Results for sheets that contain selenium: mean nearest-neighbour distance, band gap and effective hole mass

The following table gives the mean nearest-neighbour distance, band gap and effective hole mass for 6 sheets that contain selenium. The values are results of r2SCAN+rVV10 calculations run in the unnamed code.

| crystal | form | mean nearest-neighbour distance (Å) | band gap (eV) | hole mass (mₑ) |
|---|---|---|---|---|
| SnSb2Te2Se2 | single layer | 2.896 | 0.6 | 0.30 |
| In6Se5S | 2 layers | 2.612 | 1.5 | 2.43 |
| In2Se3 | single layer | 2.594 | 1.7 | 0.44 |
| PtSn2Se3S3 | 2 layers | 2.518 | 1.2 | 0.41 |
| Th2SeS5 | 2 layers | 2.509 | 1.9 | 0.80 |
| Ag2WSe4 | 2 layers | 2.437 | 1.2 | 0.55 |

The crystals In6Se5S and SnSb2Te2Se2 mark the two ends of the range in effective hole mass, with 2.43 mₑ and 0.30 mₑ, respectively. As a rule, though not without exceptions, a larger band gap is accompanied by a larger effective hole mass. A counterexample is provided by In2Se3 and In6Se5S. The former has the larger band gap, 1.7 eV as opposed to 1.5 eV, but the smaller effective hole mass, 0.44 mₑ as opposed to 2.43 mₑ. Separating out the 3 crystals that contain sulfur gives a mean effective hole mass of 1.21 mₑ for this subset and 0.43 mₑ for the others.